## Calculated formation energy, density and lattice parameter a: crystals of space group P2_13 that contain silicon

The table lists formation energy, density and lattice parameter a for 11 crystals of space group P2_13 that contain silicon, calculated with PET-OMat-S in UPET 0.3.1. Mean atomic mass: from the formula, not from the calculations.

<table>
<tr><th>crystal</th><th>mean atomic mass (u)</th><th>formation energy (eV/atom)</th><th>density (g/cm³)</th><th>a (Å)</th></tr>
<tr><td>CrSi</td><td>40.04</td><td>-0.2902</td><td>5.51</td><td>4.5883</td></tr>
<tr><td>MoSi</td><td>62.02</td><td>-0.3578</td><td>7.11</td><td>4.8763</td></tr>
<tr><td>PdSi</td><td>67.25</td><td>-0.3713</td><td>7.69</td><td>4.8787</td></tr>
<tr><td>NiSi</td><td>43.39</td><td>-0.3984</td><td>6.30</td><td>4.5049</td></tr>
<tr><td>PtSi</td><td>111.58</td><td>-0.4437</td><td>12.06</td><td>4.9724</td></tr>
<tr><td>MnSi</td><td>41.51</td><td>-0.4870</td><td>5.97</td><td>4.5216</td></tr>
<tr><td>FeSi</td><td>41.97</td><td>-0.5147</td><td>6.34</td><td>4.4464</td></tr>
<tr><td>IrSi</td><td>110.15</td><td>-0.5875</td><td>13.43</td><td>4.7768</td></tr>
<tr><td>CoSi</td><td>43.51</td><td>-0.6134</td><td>6.65</td><td>4.4289</td></tr>
<tr><td>RuSi</td><td>64.58</td><td>-0.6195</td><td>8.09</td><td>4.7341</td></tr>
<tr><td>BaPtSi</td><td>120.17</td><td>-0.8803</td><td>7.84</td><td>6.7341</td></tr>
</table>

Crystals with a larger lattice parameter a mostly have a higher mean atomic mass as well. The tendency does not hold for CrSi and CoSi. Although the lattice parameter a of CrSi (4.5883 Å) is larger than that of CoSi (4.4289 Å), its mean atomic mass (40.04 u) is lower than that of CoSi (43.51 u). The series NiSi 4.5049 Å, PdSi 4.8787 Å, PtSi 4.9724 Å replaces one element by the next below it in its group. The lattice parameter a rises at each step.